For 8 crystals that contain strontium, the effective electron mass, mean nearest-neighbour distance and effective hole mass were calculated with PBEsol, using the unnamed code, and the results are collected in the table.

```
crystal              electron mass (mₑ)  mean nearest-neighbour distance (Å)  hole mass (mₑ)
Cs3SrPb2Cl9 (P-3m1)               0.466                                3.034           0.542
Sr2MgSb2 (Cmc2_1)                 0.277                                3.029           0.400
BaSrCd4P4 (C2/m)                  0.093                                2.722           0.162
Sr2ZnAsP (Cmc2_1)                 0.142                                2.700           0.280
SrHfTiPbO6 (Pmmm)                 0.707                                2.139           0.484
SrMgMoPbO6 (I-4)                  1.140                                2.065           1.307
SrSc2HfO6 (Imm2)                  1.319                                2.062           1.160
BaSr3O8 (Immm)                    0.598                                1.844           2.458
```

The largest mean nearest-neighbour distance in this set belongs to Cs3SrPb2Cl9 (3.034 Å) and the smallest to BaSr3O8 (1.844 Å). In most pairs of crystals, the one with the larger effective hole mass has the smaller mean nearest-neighbour distance. Cs3SrPb2Cl9 and Sr2ZnAsP go against this tendency: Cs3SrPb2Cl9 has the larger effective hole mass (0.542 mₑ against 0.280 mₑ), yet its mean nearest-neighbour distance is larger, 3.034 Å against 2.700 Å.